We take 9 crystals that contain nickel and compare their density of states near the Fermi level and basal-plane product of resistivity and mean free path, calculated with r2SCAN+rVV10 using the unnamed plane-wave code.

| crystal | structure | DOS within 0.2 eV of the Fermi level (states/eV per atom) | basal-plane product of resistivity and mean free path (×10⁻¹⁶ Ω m²) |
|---|---|---|---|
| Al3CoNi2 | P-3m1 | 0.64 | 7.86 |
| Al3Ni2Rh | P-3m1 | 0.54 | 8.28 |
| Al3Ni2Ag | P4/mmm | 0.31 | 8.85 |
| NiAuSn2 | P-3m1 | 0.42 | 9.17 |
| Al3NiPtRu | P4mm | 0.27 | 10.07 |
| InNi3 | I4/mmm | 1.37 | 11.29 |
| Al3NiIrRu | P4mm | 0.25 | 12.68 |
| Al3NiRhRu | P4mm | 0.26 | 13.82 |
| AlNi2Cu | P4/mmm | 0.25 | 23.45 |

Density of states near the Fermi level and basal-plane product of resistivity and mean free path roughly move against each other: where the density of states near the Fermi level is higher, the basal-plane product of resistivity and mean free path is mostly smaller. InNi3 breaks this: its density of states near the Fermi level is higher than that of Al3Ni2Ag, 1.37 states/eV per atom against 0.31 states/eV per atom, yet its basal-plane product of resistivity and mean free path is larger, 11.29 ×10⁻¹⁶ Ω m² against 8.85 ×10⁻¹⁶ Ω m². AlNi2Cu has the largest basal-plane product of resistivity and mean free path in the table, 23.45 ×10⁻¹⁶ Ω m², while Al3CoNi2 has the smallest, 7.86 ×10⁻¹⁶ Ω m².